**Crystals of space group P-1: formation energy and band gap**

Calculations with PBEsol in GPAW gave the formation energy and band gap of 8 crystals of space group P-1 shown in the table. Unlike the other columns, mean atomic mass does not come from the calculations but from the formula.

```
crystal     formation energy (eV/atom)  mean atomic mass (u)  band gap (eV)
ZnH2SO5                          -1.39                    20            4.5
RbKAs2F12                        -2.43                    31            5.3
HfTiGe2O8                        -2.47                    42            1.7
Nb4S5O5                          -1.53                    44            0.0
TiTaNbVSe8                       -0.75                    84            0.0
Ta2NbWSe8                        -0.53                   106            0.0
Pt2Te3Se                         -0.40                   142            0.0
HfPt8Mo                          -0.50                   184            0.0
```

In most cases, the higher the mean atomic mass, the higher the formation energy. HfTiGe2O8 and ZnH2SO5 do not follow this tendency. The mean atomic mass of HfTiGe2O8 is higher (42 u vs. 20 u), yet its formation energy is lower than that of ZnH2SO5 (-2.47 eV/atom vs. -1.39 eV/atom). Formation energy ranges from -2.47 eV/atom for HfTiGe2O8 to -0.40 eV/atom for Pt2Te3Se.